The following table collects calculated bulk modulus, elastic constant C13 and elastic constant C44 for 12 crystals that contain nitrogen. We obtain them with r2SCAN in the unnamed code.

```
crystal    structure  bulk modulus (GPa)  C13 (GPa)  C44 (GPa)
Ba3N        P6_3/mcm                  13       3.46          1
ScAlIn2N4      P-42m                 157     133.42         92
ZnGeN2           R3m                 167      83.25         73
Y2ScInN4        R-3m                 181      90.44         97
YSc2N3         P-3m1                 195      90.26        146
InAlN2          R-3m                 224      92.03        128
ZrTi2NbN4       P4mm                 283     131.97        133
Nb4CN3        P4/mmm                 319     135.50        108
ZrMo3N4        P-6m2                 323     207.42        114
NbN          WC type                 332     137.86        227
VMo3N4         P-6m2                 365     211.53        159
VW2N3          P-6m2                 378     228.44        170
```

The lowest elastic constant C44 belongs to Ba3N (1 GPa), the highest elastic constant C44 to NbN (227 GPa). As a rule, the bulk modulus is higher where the elastic constant C44 is higher. The tendency does not hold for YSc2N3 and Nb4CN3. Although YSc2N3 has a higher elastic constant C44 (146 GPa against 108 GPa), its bulk modulus is lower than that of Nb4CN3 (195 GPa against 319 GPa).